## Work function, density of states near the Fermi level and surface energy of films with (10-10) faces

Below are the work function, density of states near the Fermi level and surface energy of 9 films with (10-10) faces. The calculations used PBEsol as implemented in VASP.

| crystal | crystal structure | film | work function (eV) | DOS within 0.2 eV of the Fermi level (states/eV per atom) | surface energy (J/m²) |
|---|---|---|---|---|---|
| IrMo(10-10) | R-3m | 6.3 Å | 4.7 | 1.062 | 3.11 |
| HfGaCo(10-10) | P-62m | 11.9 Å | 4.2 | 0.737 | 2.42 |
| FePd(10-10) | R-3m | 3.9 Å | 4.7 | 0.898 | 1.98 |
| BaCu4As2(10-10) | R-3m | 4.8 Å | 3.7 | 0.606 | 1.03 |
| Mn3FeTe4(10-10) | P-3m1 | 3.5 Å | 4.5 | 0.796 | 0.66 |
| CuAuSb2(10-10) | P-3m1 | 14.9 Å | 4.4 | 0.351 | 0.55 |
| Li5Mg(10-10) | P-62m | 9.1 Å | 3.0 | 0.552 | 0.55 |
| LiTlGe(10-10) | P6_3mc | 15.6 Å | 4.0 | 0.209 | 0.46 |
| AuS(10-10) | wurtzite | 9.9 Å | 5.6 | 0.702 | 0.20 |

Of all entries, IrMo(10-10) has the highest surface energy (3.11 J/m²) and AuS(10-10) the lowest surface energy (0.20 J/m²). Crystals with a higher surface energy mostly have a higher density of states near the Fermi level as well. The tendency does not hold for CuAuSb2(10-10) and AuS(10-10). Although CuAuSb2(10-10) has a higher surface energy (0.55 J/m² against 0.20 J/m²), its density of states near the Fermi level of 0.351 states/eV per atom is lower than the 0.702 states/eV per atom of AuS(10-10).